**Overview of the calculated density and volume per atom of crystals of space group R3m that contain sulfur**

Listed below are the density and volume per atom of 17 crystals of space group R3m that contain sulfur, as calculated with HSE06 in VASP. No calculation is required for the mean atomic mass, which is determined by the formula.

| crystal | mean atomic mass (u) | density (g/cm³) | volume per atom (Å³) |
|---|---|---|---|
| MgS | 28.18 | 2.07 | 22.65 |
| Mg2Zn2SeS3 | 44.32 | 3.33 | 22.07 |
| ZnAl4As4S | 50.51 | 3.75 | 22.34 |
| ZnS | 48.72 | 4.04 | 20.05 |
| ScInS2 | 55.97 | 4.08 | 22.76 |
| MgZn3Se2S2 | 55.31 | 4.14 | 22.21 |
| Mg2Zn3Se4S | 59.27 | 4.16 | 23.64 |
| YInS2 | 66.96 | 4.29 | 25.93 |
| MgCd3Se2S2 | 72.95 | 4.57 | 26.51 |
| Sn4TeSeS6 | 72.81 | 4.79 | 25.26 |
| Zn4CdSe3S2 | 67.50 | 4.89 | 22.92 |
| ZnIn4As4S | 85.64 | 5.28 | 26.94 |
| CuSiBiS | 83.17 | 5.88 | 23.48 |
| Zn2Hg2SeS3 | 88.39 | 6.18 | 23.74 |
| ZnHg2PbS4 | 100.25 | 6.30 | 26.42 |
| GaHgSbS | 106.03 | 6.39 | 27.54 |
| MgHg3Se2S2 | 106.02 | 6.54 | 26.90 |

Crystals with a larger volume per atom tend to have a higher mean atomic mass as well. One deviation is seen for YInS2 compared with CuSiBiS: the volume per atom is larger for YInS2 (25.93 Å³) than for CuSiBiS (23.48 Å³), whereas the mean atomic mass of YInS2 (66.96 u) is lower than that of CuSiBiS (83.17 u). Along the series MgZn3Se2S2 22.21 Å³, MgCd3Se2S2 26.51 Å³, MgHg3Se2S2 26.90 Å³, in which one element is replaced by the next member of its group, the volume per atom rises at each step.